**A survey of mean nearest-neighbour distance, transverse speed of sound and elastic constant C44 in crystals with the cubic perovskite structure**

For 13 crystals with the cubic perovskite structure we collect here the mean nearest-neighbour distance, transverse speed of sound and elastic constant C44, obtained from calculations with MACE-MPA-0 in MACE.

| crystal | mean nearest-neighbour distance (Å) | transverse speed of sound (km/s) | C44 (GPa) |
|---|---|---|---|
| KPbCl3 | 3.0882 | 1.62 | 4.61 |
| CsPbCl3 | 3.1141 | 1.59 | 6.40 |
| MgPbO3 | 2.2604 | 2.78 | 29.07 |
| CaNbO3 | 2.1864 | 3.80 | 38.05 |
| SrPbO3 | 2.3209 | 2.82 | 44.44 |
| HfSnO3 | 2.2427 | 2.97 | 52.79 |
| TiSnO3 | 2.1351 | 3.68 | 75.17 |
| AlRuO3 | 1.9808 | 3.72 | 75.78 |
| ScAlO3 | 1.9667 | 5.48 | 108.60 |
| BaTiO3 | 2.1827 | 4.21 | 120.86 |
| AlBiO3 | 2.0610 | 3.47 | 124.71 |
| LaAlO3 | 2.0653 | 4.41 | 143.59 |
| SnSiO3 | 2.0206 | 3.18 | 161.32 |

The mean nearest-neighbour distance and the elastic constant C44 broadly run against each other: where the mean nearest-neighbour distance is larger, the elastic constant C44 is usually lower. A counterexample is provided by LaAlO3 and AlRuO3. With a mean nearest-neighbour distance of 2.0653 Å, LaAlO3 lies above AlRuO3 at 1.9808 Å, but its elastic constant C44, at 143.59 GPa, is higher than the 75.78 GPa found for AlRuO3. With a mean nearest-neighbour distance of 2.1864 Å for CaNbO3 and 2.1827 Å for BaTiO3, the two crystals are close in this respect, but their elastic constant C44 values of 38.05 GPa and 120.86 GPa are clearly apart. If we separate out the 4 crystals that contain lead, their mean elastic constant C44 comes to 21.13 GPa, while the rest average 100.10 GPa. The elastic constant C44 spans a range from 4.61 GPa for KPbCl3 to 161.32 GPa for SnSiO3.